Point defects in crystals that contain carbon: change in volume per atom, distance to the site's neighbours and maximum gap near the Fermi level

For 8 point defects in crystals that contain carbon, the change in volume per atom, distance to the site's neighbours and maximum gap near the Fermi level were calculated with GFN1-xTB, using tblite, and are listed in the table.

\begin{tabular}{lrrrrr}
\hline
crystal & crystal structure & defect & change in volume (\%) & mean distance to neighbours (Å) & max. gap near the Fermi level (eV) \\
\hline
Si3PbC4 & P3m1 & Ta-doped, cell of 32 atoms & -1.5 & 2.1381 & 0.887 \\
Si4SnC5 & R3m & 5\% N & -0.4 & 1.9522 & 1.792 \\
SiC & wurtzite & N-doped, +1.5\% biaxial strain in the (0001) plane, cell of 36 atoms & 0.2 & 1.9383 & 2.568 \\
C & I4\_1/amd & B-doped, −1\% biaxial strain in the (001) plane, cell of 32 atoms & 0.6 & 1.5820 & 5.790 \\
Si5SnC6 & P31m & N-doped, cell of 36 atoms & -0.3 & 1.9427 & 2.708 \\
Si3SnC4 & P-43m & Bi-doped, cell of 64 atoms & 0.5 & 2.1637 & 2.162 \\
HfSi5C6 & Pm & N-doped, cell of 24 atoms & -0.5 & 1.9861 & 1.117 \\
Si7SnC8 & Pm & 6.25\% N & -0.5 & 1.9496 & 2.119 \\
\hline
\end{tabular}

In most cases, a crystal whose change in volume per atom is larger also has a larger maximum gap near the Fermi level. Compare Bi-doped Si3SnC4 with N-doped Si5SnC6: the change in volume per atom is 0.5 % for Bi-doped Si3SnC4 and -0.3 % for N-doped Si5SnC6, so Bi-doped Si3SnC4 has the larger change in volume per atom. Its maximum gap near the Fermi level, however, is smaller, 2.162 eV against 2.708 eV. The maximum gap near the Fermi level ranges from 0.887 eV for Ta-doped Si3PbC4 to 5.790 eV for B-doped C.